I ran r2SCAN calculations in the unnamed code on 16 crystals of space group Pmm2, and the table below collects their density, density of states near the Fermi level and formation energy.

| crystal | density (g/cm³) | DOS within 0.2 eV of the Fermi level (states/eV per atom) | formation energy (eV/atom) |
|---|---|---|---|
| AgAu3 | 16.6 | 0.298 | −0.043 |
| CuIrMo2 | 13.1 | 0.662 | −0.054 |
| RuOsB4 | 10.2 | 0.190 | −0.280 |
| Ag5PdSn2 | 10.0 | 0.277 | −0.070 |
| In2NiCuAg4 | 9.8 | 0.368 | 0.037 |
| In3Cu2Ag2Sn | 8.6 | 0.298 | 0.031 |
| Zn3Ag3Ge2 | 8.3 | 0.299 | 0.167 |
| TaGeSnC | 8.2 | 0.473 | 0.540 |
| TiNb3N4 | 7.7 | 0.378 | −1.438 |
| Zn3Ag3Si2 | 7.6 | 0.294 | 0.240 |
| AlGa3Bi3N | 7.2 | 0.411 | 0.109 |
| TaV2MoSi4 | 7.2 | 0.542 | −0.257 |
| Zn6GeSn | 6.9 | 0.312 | 0.202 |
| AlGa3Bi3As | 6.6 | 0.032 | −0.104 |
| AlGa3Bi3P | 6.5 | 0.038 | −0.089 |
| La2Al3Pb | 5.9 | 0.385 | −0.553 |

I find no clear link between the formation energy and the density for these crystals. The formation energy is highest for TaGeSnC and lowest for TiNb3N4, at 0.540 eV/atom and −1.438 eV/atom respectively. I cannot tell from these calculations whether all the crystals listed can be made. Some of them exist only on paper.